For 13 crystals of space group Cmmm, the band gaps were calculated with HSE06. The program used was VASP 6.6.1. The table below shows the results. Before these calculations, the structures had been relaxed with r2SCAN, which is a different method. The mean atomic mass in the table is not a result of the calculations. It follows directly from the chemical formula.

| crystal | mean atomic mass (u) | band gap (eV) |
|---|---|---|
| ZnHg3Te4 | 147.19 | 0.0 |
| ZrSnTe4 | 120.06 | 0.0 |
| W2MoSe9 | 97.86 | 0.0 |
| AlMo | 61.47 | 0.0 |
| Ba2SrHf2TiO9 | 60.74 | 4.0 |
| InWO4 | 60.44 | 0.0 |
| Hf3VO8 | 59.53 | 2.7 |
| ZnCdO2 | 52.45 | 1.6 |
| MgSb2O6 | 40.42 | 2.2 |
| VSnO4 | 38.94 | 2.7 |
| ScSbO4 | 38.45 | 3.4 |
| MgZn3O4 | 35.56 | 3.1 |
| MgZnO2 | 30.42 | 3.8 |

In general, the band gap is smaller where the mean atomic mass is higher, although there are exceptions. The tendency does not hold for Ba2SrHf2TiO9 and VSnO4. For Ba2SrHf2TiO9, the mean atomic mass is 60.74 u and the band gap is 4.0 eV. For VSnO4, they are 38.94 u and 2.7 eV. So Ba2SrHf2TiO9 has the higher mean atomic mass but the larger band gap.